Calculated Fermi velocity and density of states near the Fermi level for elemental crystals

The numbers below are calculated, not measured. They give Fermi velocity and density of states near the Fermi level for 9 elemental crystals, from r2SCAN runs in VASP 6.6.1. Before these runs, the structures were relaxed with a different method, LDA.

| crystal | structure | mean Fermi velocity (×10⁵ m/s) | DOS within 0.2 eV of the Fermi level (states/eV per atom) |
|---|---|---|---|
| Dy | hcp | 1.4 | 2.71 |
| Tm | hcp | 1.1 | 2.19 |
| Ni | bcc | 3.2 | 1.68 |
| Nb | bcc | 6.2 | 1.37 |
| Ni | fcc | 3.6 | 1.22 |
| Fe | hcp | 4.0 | 1.12 |
| Ni | I4/mmm | 4.1 | 1.03 |
| Fe | bcc | 3.9 | 0.88 |
| Ag | fcc | 15.1 | 0.24 |

Dy has the highest density of states near the Fermi level, at 2.71 states/eV per atom. Ag has the lowest, at 0.24 states/eV per atom. If you sort by Fermi velocity, the density of states near the Fermi level mostly drops as you go. A higher Fermi velocity tends to mean a lower density of states near the Fermi level. Fe (bcc) and Nb are a counterexample. With 6.2 ×10⁵ m/s against 3.9 ×10⁵ m/s, Nb has the higher Fermi velocity. But its density of states near the Fermi level is higher: 1.37 states/eV per atom, against 0.88 states/eV per atom for Fe (bcc).